# The volume per atom and density of crystals of space group P6_3/mmc

For 9 crystals of space group P6_3/mmc, the volume per atom and density were calculated with revPBE using the unnamed code, and the results are collected in the following table.

```
crystal  volume per atom (Å³)  density (g/cm³)
Sr                       57.8             2.52
Sc                       25.5             2.93
Cd                       23.9             7.81
Zr                       23.9             6.35
Se                       23.3             5.63
Hf                       23.1            12.81
Ti                       17.9             4.45
Co                       11.1             8.79
Mn                       10.9             8.39
```

On the whole, the density runs against the volume per atom, with crystals of larger volume per atom mostly showing a lower density. Comparing Cd with Ti shows a departure from the tendency: Cd has the larger volume per atom (23.9 Å³ versus 17.9 Å³) but the higher density (7.81 g/cm³ versus 4.45 g/cm³). Density is the mean atomic mass divided by the volume per atom. For Cd the volume per atom is larger than for Ti, but the mean atomic mass is larger still in proportion, 112.4 u against 47.9 u. This is why Cd is the denser crystal. Of the crystals listed, Hf has the highest density (12.81 g/cm³), while the lowest density belongs to Sr (2.52 g/cm³).